### Point defects in crystals that contain silicon: substitution energy, density of states near the Fermi level, distance to the site's neighbours and change in volume per atom

The table holds the substitution energy, density of states near the Fermi level, distance to the site's neighbours and change in volume per atom of 9 point defects in crystals that contain silicon. All values are my own calculations with r2SCAN, run in the unnamed plane-wave code.

| crystal | crystal structure | defect | substitution energy (eV) | DOS within 0.4 eV of the Fermi level (states/eV per atom) | mean distance to neighbours (Å) | change in volume (%) |
|---|---|---|---|---|---|---|
| NiSi2 | fluorite | Pb-doped, cell of 48 atoms | 6.7 | 0.331 | 2.7056 | 5.4 |
| CoSi2 | fluorite | Cd-doped, cell of 48 atoms | 3.8 | 0.295 | 2.5960 | 2.8 |
| WSi2 | I4/mmm | Ir-doped, cell of 27 atoms | 2.7 | 0.319 | 2.6260 | 1.4 |
| UOs2Si2 | I4/mmm | Sb-doped, cell of 40 atoms | 2.0 | 0.576 | 2.5673 | 1.6 |
| Ni3Si | Cu3Au type | Sb-doped, cell of 32 atoms | 1.7 | 0.572 | 2.5455 | 2.6 |
| BaPtSi3 | I4mm | Au-doped, cell of 25 atoms | 1.2 | 0.307 | 2.5990 | 1.0 |
| VSiC2 | P3m1 | Ga-doped, cell of 48 atoms | 1.2 | 0.362 | 2.0140 | 0.7 |
| TiSi2 | P6_222 | Nb-doped, cell of 27 atoms | -0.2 | 0.360 | 2.6875 | 0.5 |
| Si5Ge6Pb | P3m1 | P-doped, cell of 36 atoms | -0.3 | 0.181 | 2.5276 | -0.3 |

On the whole, the change in volume per atom is larger where the substitution energy is higher. Ir-doped WSi2 does not fit this: its substitution energy is higher than that of Sb-doped Ni3Si (2.7 eV against 1.7 eV), yet its change in volume per atom is smaller (1.4 % against 2.6 %). Pb-doped NiSi2 has the highest substitution energy in the table, 6.7 eV, and P-doped Si5Ge6Pb the lowest, -0.3 eV.